# Table of change in volume per atom and distance to the site's neighbours for point defects in crystals that contain oxygen

Here 15 point defects in crystals that contain oxygen are listed with change in volume per atom and distance to the site's neighbours. These values were calculated in UPET with PET-OMat-S.

```
crystal   crystal structure                      defect  change in volume (%)  mean distance to neighbours (Å)
GaAgO2                 R-3m                      25% Hg                  2.42                             2.25
Ga2O3                  R-3c                      25% Cd                  9.06                             2.29
SrHfO3               I4/mcm                      25% Ta                 -0.86                             2.04
Sn2TiO4            P4_2/mbc  Ga-doped, cell of 28 atoms                 -1.36                             2.03
LaPO4              I4_1/amd   N-doped, cell of 36 atoms                  0.56                             1.62
Ta2O5                  Pmmn                       5% Si                  2.49                             2.07
MgZn3O4               I-42m  Ga-doped, cell of 32 atoms                  0.86                             1.91
LaCuO2                 R-3m                      25% Zn                  0.94                             1.80
PbTiO3                 P4mm   F-doped, cell of 30 atoms                 -2.44                             2.12
LiTaO3                  R3c                    7.14% Te                 -0.69                             1.97
Na3BiO4                P2/c  Sn-doped, cell of 32 atoms                 -1.40                             2.14
MgZnO2                P-4m2                    12.5% Au                  2.15                             2.31
WSnO5                    Cm  Hf-doped, cell of 42 atoms                  0.02                             2.07
In2Ge2O7              Fd-3m   B-doped, cell of 44 atoms                  0.97                             2.15
LaNbO4               I4_1/a  Ca-doped, cell of 24 atoms                 -1.19                             2.51
```

Of the crystals in the table, Ga2O3 with 25% Cd has the largest change in volume per atom, at 9.06 %. The smallest change in volume per atom belongs to F-doped PbTiO3, at -2.44 %. In this table the change in volume per atom and the distance to the site's neighbours show no clear relation.